Table of crystals of space group P-6m2 that contain nitrogen with lattice parameter a, minimum optical phonon frequency, elastic constant C33 and longitudinal speed of sound

This table holds lattice parameter a, minimum optical phonon frequency, elastic constant C33 and longitudinal speed of sound of 16 crystals of space group P-6m2 that contain nitrogen. None of it is measured. I calculated everything with r2SCAN in the unnamed plane-wave code.

```
crystal,a (Å),min. optical phonon at Γ (cm⁻¹),C33 (GPa),longitudinal speed of sound (km/s)
NbMo2CN2,2.9120,171,840,8.9
VMo3N4,2.8298,116,801,8.7
NbMo3N4,2.8723,130,742,8.6
Nb3MoN4,2.9529,121,652,8.4
ZrNb2MoN4,2.9954,105,604,8.1
TaNb3N4,2.9641,111,674,7.9
ZrMo3N4,2.9126,98,545,7.7
HfTi2NbN4,3.0019,93,621,7.7
HfNb2VN4,2.9658,106,655,7.7
Zr3MoN4,3.0968,83,496,7.6
WN2,2.9099,565,1034,7.5
Ta2VN3,2.8847,132,882,7.4
HfTaNb2N4,2.9989,83,655,7.2
Ta2MoN3,2.9239,120,751,6.9
Mo2AsN,3.0489,176,528,6.9
HfWN2,2.9303,126,632,6.3
```

The lattice parameter a and the elastic constant C33 tend to move in opposite directions here. Compare HfTaNb2N4 and ZrMo3N4. The lattice parameter a of HfTaNb2N4 is larger (2.9989 Å against 2.9126 Å), but its elastic constant C33, 655 GPa, is higher than that of ZrMo3N4, 545 GPa. The 3 crystals that contain zirconium have a mean elastic constant C33 of 548 GPa. The others average 728 GPa.

These results say nothing about whether each crystal can actually be made, and some have never left paper.